Computed values for crystals of space group Cm that contain oxygen: electronic permittivity, Debye temperature and formation energy

This table lists the electronic permittivity, Debye temperature and formation energy of 7 crystals of space group Cm that contain oxygen. All values were calculated with PBEsol in VASP 6.6.1.

| crystal | electronic relative permittivity | elastic Debye temperature (K) | formation energy (eV/atom) |
|---|---|---|---|
| Sc2GaInO6 | 4.6 | 443.4 | -2.63 |
| Cd2MoSiO7 | 4.2 | 351.3 | -1.94 |
| Sc2TiSiO7 | 4.1 | 593.4 | -3.32 |
| NaPTeH2O3 | 3.5 | 259.5 | -1.39 |
| KPTeH2O3 | 3.3 | 267.4 | -1.44 |
| CsPTeH2O3 | 3.3 | 215.2 | -1.45 |
| RbPTeH2O3 | 3.3 | 243.6 | -1.45 |

A rough rule holds in this set. A higher Debye temperature tends to come with a higher electronic permittivity. Treat it as a tendency only. Here is a case that breaks the rule. Sc2TiSiO7 has a Debye temperature of 593.4 K, Sc2GaInO6 one of 443.4 K. So the Debye temperature is higher for Sc2TiSiO7. Its electronic permittivity is 4.1, though, and that is lower than 4.6 for Sc2GaInO6. Split the table in two. The 4 crystals that contain tellurium have a mean Debye temperature of 246.4 K. The others have a mean of 462.7 K. Start with the extremes. Sc2TiSiO7 has the highest Debye temperature in the table, at 593.4 K. CsPTeH2O3 has the lowest, at 215.2 K.